Films that contain manganese: calculated maximum atomic spin moment and density of states near the Fermi level

For 7 films that contain manganese, the maximum atomic spin moment and density of states near the Fermi level were calculated with r2SCAN+rVV10, using the unnamed plane-wave code, and are summarised in the table. The geometries were taken from an earlier relaxation with PBEsol.

| crystal | crystal structure | film | max. spin moment of an atom (μB) | DOS within 0.2 eV of the Fermi level (states/eV per atom) |
|---|---|---|---|---|
| LaMnSi2(001) | Cmcm | 10.0 Å | 3.17 | 0.439 |
| MgMnGe(100) | P4/nmm | 3.8 Å | 3.33 | 0.593 |
| LaMnAs(100) | P4/nmm | 10.0 Å | 3.19 | 0.653 |
| MnCo2Si(110) | Heusler | 3.9 Å | 3.53 | 0.732 |
| ZrMn2(10-10) | P6_3/mmc | 4.2 Å | 3.55 | 0.797 |
| MnPt3(111) | Cu3Au type | 6.7 Å | 4.24 | 0.811 |
| Mn3Sn(0001) | P6_3/mmc | 6.4 Å | 3.40 | 0.897 |

The largest maximum atomic spin moment in the table is found for MnPt3(111) (4.24 μB), the smallest for LaMnSi2(001) (3.17 μB). A higher density of states near the Fermi level mostly goes with a larger maximum atomic spin moment. The tendency does not hold for Mn3Sn(0001) compared with ZrMn2(10-10). With density of states near the Fermi level values of 0.897 states/eV per atom and 0.797 states/eV per atom, their maximum atomic spin moments are 3.40 μB and 3.55 μB, so the maximum atomic spin moment of Mn3Sn(0001) is smaller.